## Summary of calculated density, Fermi velocity and mean nearest-neighbour distance in crystals that contain cadmium

This table covers 12 crystals that contain cadmium. The density, Fermi velocity and mean nearest-neighbour distance shown for each were computed with PBE+D3(BJ), and the runs were done in CP2K 2026.2.

| crystal | density (g/cm³) | mean Fermi velocity (×10⁵ m/s) | mean nearest-neighbour distance (Å) |
|---|---|---|---|
| CdAu (CsCl type) | 13.9 | 14.964 | 2.888 |
| InCd3 (Immm) | 8.0 | 12.038 | 2.972 |
| InCd2 (I4/mmm) | 8.0 | 12.236 | 2.907 |
| CdSnAs2 (R-3m) | 6.9 | 7.614 | 2.836 |
| HgCdTe2 (P-6m2) | 6.9 | 3.540 | 2.854 |
| LiCd2 (P6/mmm) | 6.4 | 10.854 | 2.851 |
| LiCd (Fd-3m) | 5.6 | 10.534 | 2.851 |
| CdSnS2 (P4/mmm) | 5.5 | 6.996 | 2.807 |
| CdSiAs2 (R3m) | 4.8 | 3.799 | 2.419 |
| CdSiN2 (P-6m2) | 4.8 | 3.752 | 1.962 |
| Cd2SbCl (R3m) | 4.8 | 3.660 | 2.778 |
| CdGeP2 (R3m) | 4.4 | 3.512 | 2.372 |

There is a tendency for the density and the Fermi velocity to rise together, so a higher density usually comes with a higher Fermi velocity. One exception is HgCdTe2, with a density of 6.9 g/cm³ and a Fermi velocity of 3.540 ×10⁵ m/s, compared with CdSnS2, with a density of 5.5 g/cm³ and a Fermi velocity of 6.996 ×10⁵ m/s. Its density is higher, but its Fermi velocity is lower. In this table, CdAu has the highest Fermi velocity, at 14.964 ×10⁵ m/s, and CdGeP2 the lowest, at 3.512 ×10⁵ m/s.